For 6 crystals of space group Pm, the formation energy, density and volume per atom were obtained from rev-vdW-DF2 calculations carried out with VASP, and the results are collected in the following table. Mean atomic masses are fixed by the chemical formula and therefore require no calculation.

\begin{tabular}{lrrrr}
\hline
crystal & formation energy (eV/atom) & density (g/cm³) & mean atomic mass (u) & volume per atom (Å³) \\
\hline
MgCdSn2O4 & -1.599 & 5.41 & 54.77 & 16.8 \\
ScGeSbTeSe3 & -0.717 & 5.47 & 86.27 & 26.2 \\
TiMoTeSe2S & -0.798 & 5.89 & 76.90 & 21.7 \\
Sn4Te5S3 & -0.215 & 5.91 & 100.75 & 28.3 \\
Ge2Sn2Te3Se & -0.194 & 6.05 & 105.56 & 29.0 \\
ReTeS & -0.178 & 8.90 & 115.29 & 21.5 \\
\hline
\end{tabular}

Among the crystals in the table, ReTeS has the highest formation energy, at -0.178 eV/atom, while MgCdSn2O4 has the lowest, at -1.599 eV/atom. Ordered by formation energy, the crystals appear in exactly the same sequence as when ordered by mean atomic mass.